**Table of change in volume per atom and substitution energy for point defects in crystals that contain phosphorus**

Calculations with PET-MAD-S 1.6 in UPET give the change in volume per atom and substitution energy for each of the 17 point defects in crystals that contain phosphorus in the table.

```
crystal     crystal structure                                                                defect  change in volume (%)  substitution energy (eV)
In2B2AsP3                  Pm                                            Zn-doped, cell of 32 atoms                  −2.3                      −0.5
Ga4In2Sb5P                 Pm                                            Ge-doped, cell of 24 atoms                  −2.2                       0.4
AlInSbP                   R3m                                            Sn-doped, cell of 28 atoms                  −0.5                       0.9
In5As3P2                 Imm2                                            Hg-doped, cell of 30 atoms                  −0.3                       1.3
In5As2P3                  R3m                                            Ge-doped, cell of 30 atoms                   0.2                       1.5
AlIn3As3P                P3m1                                            Sn-doped, cell of 32 atoms                   0.3                       0.7
In2SbP                    R3m                                            Te-doped, cell of 28 atoms                   0.6                      −0.5
ZnGeAsP                   R3m                                            Ga-doped, cell of 28 atoms                   0.6                      −0.3
GaP               zinc blende                                            As-doped, cell of 32 atoms                   0.8                       0.2
ZrRuP                    Pnma                                            As-doped, cell of 24 atoms                   0.8                       0.8
Ga4PN3                  P-43m                                            Se-doped, cell of 32 atoms                   0.8                       0.0
BaZn2P2                I4/mmm                                            As-doped, cell of 25 atoms                   0.9                       0.1
In2AsP                     Cm                                            Ge-doped, cell of 24 atoms                   1.1                       1.4
MoP                   WC type  Te-doped, −0.8% biaxial strain in the (0001) plane, cell of 36 atoms                   1.2                       3.3
MoP2                   Cmc2_1                                            Au-doped, cell of 36 atoms                   1.9                       3.3
KTiPBr2                 P-6m2                                            Sn-doped, cell of 35 atoms                   3.0                       1.2
In2PN                     R3m                                             S-doped, cell of 28 atoms                   3.6                      −2.1
```

The largest change in volume per atom belongs to S-doped In2PN, at 3.6 %. The smallest change in volume per atom belongs to Zn-doped In2B2AsP3, at −2.3 %. Sorting the crystals by substitution energy leaves the change in volume per atom without any clear order, so the two appear unrelated in this set. A mean change in volume per atom of −0.7 % is found for the 3 crystals that contain antimony, against 0.9 % for the remaining ones. Each defect is neutral, and its energy is counted for atoms exchanged with the pure elements.